Here are 9 crystals of space group Fm-3m, each with its Young's modulus, maximum zone-centre phonon frequency without LO shift, Poisson's ratio and volume per atom. The numbers come from calculations with PBEsol, run in the unnamed plane-wave code.

| crystal | Young's modulus (GPa) | max. phonon at Γ, no LO shift (cm⁻¹) | Poisson's ratio | volume per atom (Å³) |
|---|---|---|---|---|
| Cs2SnI6 | 14 | 158 | 0.2919 | 42.8 |
| ThGa12 | 59 | 322 | 0.3433 | 21.8 |
| BaMnF6 | 42 | 622 | 0.3460 | 20.7 |
| SrMnF6 | 53 | 636 | 0.3339 | 18.4 |
| CaMnF6 | 66 | 648 | 0.3251 | 16.5 |
| Pt7Sn | 165 | 193 | 0.3929 | 15.5 |
| AlPt7 | 213 | 214 | 0.3690 | 14.8 |
| MgMnF6 | 104 | 673 | 0.2880 | 13.5 |
| Ba2TiRuO6 | 266 | 731 | 0.2604 | 12.5 |

As a rule, the Young's modulus is lower where the volume per atom is larger. The tendency does not hold for ThGa12 and BaMnF6. Of the two, ThGa12 has the larger volume per atom, at 21.8 Å³ compared with 20.7 Å³. But its Young's modulus of 59 GPa is higher than the 42 GPa of BaMnF6. The Young's modulus is highest for Ba2TiRuO6 (266 GPa) and lowest for Cs2SnI6 (14 GPa).